# Calculated maximum atomic spin moment and change in volume per atom for point defects in crystals that contain selenium

Below you'll find maximum atomic spin moment and change in volume per atom of 9 point defects in crystals that contain selenium, as calculated with PBEsol in the unnamed code.

```
crystal      crystal structure                      defect  max. spin moment of an atom (μB)  change in volume (%)
SiSnSe2S2                   C2                      25% Cl                             0.145                   3.7
Ga2HgSe4                   I-4  Sb-doped, cell of 35 atoms                             0.189                   1.0
Cs2NbCuSe4                Fddd                    16.7% Zn                             0.272                   0.7
SrGa2Te2Se2               Cccm  Sb-doped, cell of 28 atoms                             0.274                   0.7
CaSeO4                  I4_1/a   H-doped, cell of 24 atoms                             0.368                   0.9
InCuSe2                  I-42d                      25% Ti                             0.661                  −2.1
MgSe                 rock salt  Ge-doped, cell of 54 atoms                             0.693                   0.4
CdSe                  wurtzite                      25% Ti                             1.463                  −3.0
Mn2TeSe                  P-6m2  Sb-doped, cell of 36 atoms                             3.734                  −0.3
```

SiSnSe2S2 with 25% Cl has the largest change in volume per atom here (3.7 %), and CdSe with 25% Ti the smallest (−3.0 %). Mostly, the crystals with a larger maximum atomic spin moment show a smaller change in volume per atom. Compare H-doped CaSeO4 with Cs2NbCuSe4 with 16.7% Zn: H-doped CaSeO4 has the larger maximum atomic spin moment, 0.368 μB against 0.272 μB, while its change in volume per atom of 0.9 % is larger than the 0.7 % of Cs2NbCuSe4 with 16.7% Zn.